## Band gaps in crystals that contain aluminium from calculations

This table lists the band gaps of 17 crystals that contain aluminium. The values were calculated with HSE03 in the unnamed plane-wave code. The crystal structures had been relaxed with r2SCAN before these calculations. Unlike the other values, the mean atomic mass is not a result of the calculations. It is taken from the formula.

```
crystal      structure  mean atomic mass (u)  band gap (eV)
Al2CoO4         spinel                    25           4.51
Sc3AlN4             Pm                    27           1.89
AlHO2           Pmn2_1                    15           7.60
Al3NiIrRu         P4mm                    72           0.00
Ti3Al         P6_3/mmc                    43           0.00
ZrAl2O5           Cmcm                    28           6.20
AlGa2In3Sb6         Cm                   103           0.46
BaZrAl2O6          R32                    38           4.28
Al2Cd3SnO8          Cm                    46           2.19
Sr2NbAlO6       P4/mmm                    39           1.54
BaHfAl2O6          R32                    47           4.51
Ga3AlN4             Pm                    37           3.51
Al3In2N5          Immm                    38           3.06
BaTiAl2O6          R32                    34           2.62
Sc2AlInO6           R3                    33           5.28
AlIn3N4             Pm                    53           1.23
Sc4AlBN6          P3m1                    25           2.79
```

One element changes down its group in the series BaTiAl2O6 2.62 eV, BaZrAl2O6 4.28 eV, BaHfAl2O6 4.51 eV. Along this series, the band gap grows at each step. In most cases, a higher mean atomic mass goes with a smaller band gap.

The trend does not hold for BaHfAl2O6 and Sc3AlN4. BaHfAl2O6 has a mean atomic mass of 47 u, while Sc3AlN4 has 27 u. However, BaHfAl2O6 has a band gap of 4.51 eV, which is larger than the 1.89 eV of Sc3AlN4. The 9 crystals that contain oxygen have a mean band gap of 4.30 eV. The other crystals have a mean band gap of 1.62 eV.

Calculations of this kind do not show whether all of these crystals can be made. Some of them exist only on paper.